For 9 films that contain titanium, the surface energy and work function were calculated with PBE, using VASP. The values are collected below.

```
crystal,crystal structure,film,surface energy (J/m²),work function (eV)
Ti2ZnSi(110),Pmmm,6.8 Å,1.6,4.3
TiVCo2Si2(100),Pmn2_1,5.4 Å,2.7,4.7
TiRe2Mo(110),Heusler,4.4 Å,2.8,4.5
HfTiN(010),Cmmm,7.5 Å,2.6,3.6
Hf2TiWC4(010),C2/m,7.9 Å,3.1,3.6
TiTaSi4(110),F222,4.2 Å,1.9,4.1
Ti2SiGe3(100),C2,6.5 Å,1.4,4.2
TiVSi4(001),P2/c,4.1 Å,2.1,3.9
TiMo2Si6(001),C222,6.5 Å,2.1,4.2
```

Sorted by work function, the crystals show no clear pattern in their surface energies. Of the crystals in the table, Hf2TiWC4(010) has the highest surface energy, 3.1 J/m², and Ti2SiGe3(100) the lowest, 1.4 J/m². Taking only the 6 crystals that contain silicon, the mean surface energy comes to 2.0 J/m², against 2.8 J/m² for the remaining ones.